Computed maximum gap near the Fermi level and maximum atomic spin moment for point defects in crystals that contain potassium

We calculated the maximum gap near the Fermi level and maximum atomic spin moment of 16 point defects in crystals that contain potassium with PBE, using VASP, and collected the results in this table.

```
crystal,crystal structure,defect,max. gap near the Fermi level (eV),max. spin moment of an atom (μB)
KNaCl2,R-3m,"Na vacancy, cell of 27 atoms",5.08,0.09
KCrP2S7,C2,4.76% As,0.80,2.80
KSbO3,R-3,"Ge-doped, cell of 40 atoms",2.45,0.13
K2PdCl6,Fm-3m,16.7% S,0.21,0.50
KAgGeF6,F-43m,"Al-doped, cell of 36 atoms",2.64,0.20
KAuF4,I4/mcm,"K vacancy, cell of 23 atoms",2.33,0.11
KPt2Se3,R-3m,"K vacancy, cell of 23 atoms",0.83,0.06
KLiHfN2,P-4m2,"Li vacancy, cell of 29 atoms",1.65,0.08
KO,P-62m,"Cl-doped, cell of 36 atoms",2.44,0.21
KNiF3,cubic perovskite,"Co-doped, cell of 30 atoms",0.77,2.54
K2Te,Immm,"Sb-doped, +1% biaxial strain in the (110) plane, cell of 24 atoms",1.16,0.27
K2PtCl4,P4/mmm,"Se-doped, cell of 28 atoms",1.04,0.35
KNaLi2Se2,P4mm,"12.5% P, +1% biaxial strain in the (001) plane",1.54,0.29
K2PdBr4,P4/mmm,"Se-doped, cell of 28 atoms",0.48,0.39
K3CO3F,R-3c,"F vacancy, cell of 31 atoms",2.65,0.02
KLaCl4,R-3m,"Cl vacancy (4-fold site), cell of 23 atoms",4.37,0.25
```

There is a general tendency here: the maximum atomic spin moment is mostly smaller where the maximum gap near the Fermi level is larger. The Cl vacancy in KLaCl4 doesn't follow this tendency: its maximum gap near the Fermi level is larger than that of the K vacancy in KPt2Se3 (4.37 eV against 0.83 eV), yet its maximum atomic spin moment is larger (0.25 μB against 0.06 μB). The same happens with Al-doped KAgGeF6 and the Li vacancy in KLiHfN2: Al-doped KAgGeF6 has the larger maximum gap near the Fermi level, 2.64 eV versus 1.65 eV, while its maximum atomic spin moment is larger, 0.20 μB versus 0.08 μB. At 5.08 eV, the maximum gap near the Fermi level of the Na vacancy in KNaCl2 is the largest maximum gap near the Fermi level here. The smallest maximum gap near the Fermi level is that of K2PdCl6 with 16.7% S, at 0.21 eV.